For 19 crystals of space group P3m1, the net spin moment per atom and formation energy were calculated with PBEsol using Quantum ESPRESSO, and the results are collected in the following table. The column for mean atomic mass comes from the chemical formula alone and not from the calculations.

```
crystal       mean atomic mass (u)  net moment per atom (μB)  formation energy (eV/atom)
AlCoRh                        62.9                     0.375                     −0.2400
Co2NiRh                       69.9                     1.188                      0.0578
FeNiPt                       103.2                     1.256                     −0.0531
Al3CoRh4                      68.9                     0.136                     −0.4576
Mn3Cu3Sb2As                   74.9                     1.439                      0.1561
GaCuO2                        41.3                     0.033                     −1.0651
ZrCr3CN3                      37.7                     0.058                     −0.5321
Co5Ni4Ag                      63.7                     1.141                      0.1156
MnZnO2                        38.1                     1.240                     −1.3330
Co5Ru2Si2Ge2                  63.5                     0.215                     −0.1993
BeCu3O4                       33.0                     0.024                     −0.9612
ZnCd2CuO4                     52.2                     0.079                     −0.9068
Zn5CuO6                       40.5                     0.040                     −1.2821
CoNiCu3Pt                     83.9                     0.383                      0.0303
MnHgS2                        79.9                     1.249                     −0.2975
Al2CoCu                       44.1                     0.275                     −0.0302
CoPd                          82.7                     1.079                      0.0844
CrRu2WN4                      61.8                     0.221                     −0.0702
Zr3HfMn8                      74.3                     0.306                     −0.2492
```

The net spin moment per atom and the mean atomic mass tend to rise together: most crystals with a larger net spin moment per atom also have a higher mean atomic mass. A case that does not fit is that of MnZnO2 and Al3CoRh4. The net spin moment per atom is 1.240 μB for MnZnO2 and 0.136 μB for Al3CoRh4, and the mean atomic mass is 38.1 u and 68.9 u, so the crystal with the larger net spin moment per atom here has the lower mean atomic mass. Of the crystals listed, 4 contain manganese. Their mean net spin moment per atom is 1.058 μB, while the mean for all others is 0.434 μB.